The table below lists the Fermi velocity and degree of spin polarisation near the Fermi level of 10 crystals of two elements, all calculated with r2SCAN in VASP. The geometries used here come from an earlier relaxation with PBEsol.

```
crystal  structure  mean Fermi velocity (×10⁵ m/s)  degree of spin polarisation (%)
MnB           Cmcm                            3.46                                2
TaMn          Cmmm                            4.84                                7
VMn        WC type                            3.22                                8
CoAg2     fluorite                            9.55                               18
MnO       P4_2/mmc                            3.36                               29
GaRu3        Fm-3m                            2.58                               29
Co2Cu    CdI2 type                            5.02                               50
CoPt       WC type                            4.21                               64
CoPd        P4/mmm                            4.40                               67
Co3Ag         Pmmm                            3.46                               69
```

The degree of spin polarisation near the Fermi level is highest for Co3Ag, at 69 %, and lowest for MnB, at 2 %. Comparing the degree of spin polarisation near the Fermi level with the Fermi velocity row by row, no consistent pattern shows up. For the 5 crystals that contain cobalt, the mean degree of spin polarisation near the Fermi level is 54 %. The rest of the table averages 15 %.